**Calculated Poisson's ratio and lattice parameter a for crystals with the rock-salt structure**

Below are 10 crystals with the rock-salt structure. For each one, the table shows the Poisson's ratio and lattice parameter a that come out of our PBE+D3(BJ) calculations in GPAW.

| crystal | Poisson's ratio | a (Å) |
|---|---|---|
| InSe | 0.38 | 5.830 |
| ZnO | 0.33 | 4.290 |
| CdS | 0.30 | 5.414 |
| ZnSe | 0.29 | 5.280 |
| RbCl | 0.29 | 6.583 |
| KI | 0.29 | 7.003 |
| KBr | 0.28 | 6.550 |
| LiBr | 0.23 | 5.385 |
| LiCl | 0.22 | 5.034 |
| LiI | 0.22 | 5.865 |

LiCl 0.22, LiBr 0.23, LiI 0.22: we swap one element down its group, but the Poisson's ratio doesn't move in one direction all the way. In this table, lattice parameter a and Poisson's ratio don't track each other in any clear way.